## The ionisation energy, band gap and electron affinity of sheets that contain germanium, as calculated

For 9 sheets that contain germanium, I calculated the ionisation energy, band gap and electron affinity with PBE in SIESTA, and the results are in the table below.

| crystal | ionisation energy (eV) | band gap (eV) | electron affinity (eV) |
|---|---|---|---|
| GeF4 | 10.343 | 3.8 | 6.542 |
| GeSnO4 | 8.346 | 2.5 | 5.844 |
| GeSnSeO3 | 6.709 | 1.8 | 4.884 |
| GeSnSe4 | 5.947 | 0.3 | 5.656 |
| GeSn2Se6 | 5.906 | 0.4 | 5.467 |
| GeO | 5.229 | 2.1 | 3.134 |
| GeSnBi4Te8 | 5.072 | 0.7 | 4.333 |
| GeSnSb4Te8 | 4.833 | 0.6 | 4.240 |
| Ge2SeS | 4.792 | 1.5 | 3.339 |

On the whole, the ionisation energy rises with the electron affinity in this table. Compare GeSnSb4Te8 with GeO. The electron affinity of GeSnSb4Te8 is larger (4.240 eV against 3.134 eV), and still its ionisation energy of 4.833 eV is lower than that of GeO, which is 5.229 eV.